### Calculated defect formation energy, maximum shift of a host atom and outward shift of the neighbours of antimony vacancies in crystals that contain sulfur

The table below lists the calculated defect formation energy, maximum shift of a host atom and outward shift of the neighbours of 6 antimony vacancies in crystals that contain sulfur. All values were obtained with PBEsol in VASP.

\begin{tabular}{lrrrrr}
\hline
crystal & crystal structure & defect & defect formation energy (eV) & max. shift of a host atom (Å) & mean outward shift of neighbours (Å) \\
\hline
NbCo2SbS2 & Pmn2\_1 & Sb vacancy, cell of 23 atoms & 2.248 & 0.56 & 0.2 \\
CdSbS2Br & C2/m & Sb vacancy, cell of 29 atoms & 3.391 & 0.76 & 0.1 \\
LiSbS2 & I4\_1/amd & Sb vacancy, cell of 31 atoms & 1.454 & 0.18 & 0.1 \\
AgSbS2 & C2/c & Sb vacancy, cell of 31 atoms & 1.907 & 0.98 & 0.5 \\
Sb2Te2S & – & Sb vacancy (6-fold site), sheet, cell of 34 atoms & 1.601 & 0.52 & -0.3 \\
Ag3SbS3 & R3c & Sb vacancy, cell of 27 atoms & 2.637 & 0.63 & -0.2 \\
\hline
\end{tabular}

The highest defect formation energy in the table belongs to the Sb vacancy in CdSbS2Br, at 3.391 eV, and the lowest to the Sb vacancy in LiSbS2, at 1.454 eV. The maximum shift of a host atom and the defect formation energy tend to rise together: a larger maximum shift of a host atom usually comes with a higher defect formation energy. Against this trend, the Sb vacancy in AgSbS2 has a larger maximum shift of a host atom than the Sb vacancy in Ag3SbS3 (0.98 Å versus 0.63 Å), and still the defect formation energy of the Sb vacancy in AgSbS2 is lower: 1.907 eV against 2.637 eV.

Each defect is taken as neutral, and its energy is computed for atoms exchanged with the pure elements.